**Computed band gap, volume per atom and density of crystals that contain lanthanum**

The table below lists the band gap, volume per atom and density of 13 crystals that contain lanthanum, calculated with r2SCAN+rVV10 in the unnamed code.

```
crystal        structure  band gap (eV)  volume per atom (Å³)  density (g/cm³)
LaIr3Si2          P6/mmm           0.00                16.663           12.818
LaInPb            I4_1md           0.00                31.340            8.141
LaNbAlPbO6        P4/nmm           0.00                12.120            7.700
La2SnPbO2           P4mm           0.00                23.508            7.484
LaYCu2Sb4           P4mm           0.00                23.627            7.397
La2MnCdO6            R-3           2.59                12.759            7.043
La2ScFeO6            R-3           1.48                12.608            6.251
LaY4N5              R-3m           0.50                15.294            6.130
CaLa2MnO6            R-3           3.07                12.866            6.051
LaAgO2              R-3m           3.30                19.221            6.021
LaIO              P4/nmm           3.73                26.254            5.941
LaY3O6              P3m1           4.47                14.121            5.899
NaSr2LaTi4O12      P-42m           2.29                11.653            5.134
```

The density ranges from 5.134 g/cm³ for NaSr2LaTi4O12 to 12.818 g/cm³ for LaIr3Si2. On the whole, the band gap tends to be smaller where the density is higher. This does not hold for LaAgO2 and NaSr2LaTi4O12. Although LaAgO2 has a higher density, 6.021 g/cm³ against 5.134 g/cm³, its band gap of 3.30 eV is larger than the 2.29 eV of NaSr2LaTi4O12. La2MnCdO6 and LaY4N5 go against the tendency as well: La2MnCdO6 has the higher density (7.043 g/cm³ against 6.130 g/cm³), yet its band gap of 2.59 eV is larger than the 0.50 eV of LaY4N5. LaY4N5 and CaLa2MnO6 are a useful pair here: almost the same density (6.130 g/cm³ versus 6.051 g/cm³), but a clearly different band gap (0.50 eV versus 3.07 eV).